This table collects calculated volumes per atom for 8 crystals of two elements, obtained with PBE in VASP 6.6.1. The mean atomic mass is fixed by the formula of each crystal.

| crystal | structure | mean atomic mass (u) | volume per atom (Å³) |
|---|---|---|---|
| MoBi3 | Fm-3m | 180.7 | 25.76 |
| Dy3Br | Fm-3m | 141.9 | 30.03 |
| TiTa | P6/mmm | 114.4 | 18.86 |
| Zn2Se | P6/mmm | 69.9 | 19.58 |
| Mg5Te3 | Pmmm | 63.0 | 25.19 |
| Be7Te | P-6 | 23.8 | 12.76 |
| Al2O | P4/mmm | 23.3 | 13.72 |
| NaH | R-3m | 12.0 | 14.18 |

Dy3Br has the largest volume per atom in the set, 30.03 Å³, while Be7Te has the smallest volume per atom, 12.76 Å³. The mean atomic mass and the volume per atom tend to rise together across the table. Compared with Mg5Te3, TiTa goes against the tendency. Its mean atomic mass is higher (114.4 u against 63.0 u), but its volume per atom is smaller (18.86 Å³ against 25.19 Å³).

PBE usually gives volumes slightly larger than measured ones. The calculated densities are therefore slightly too low.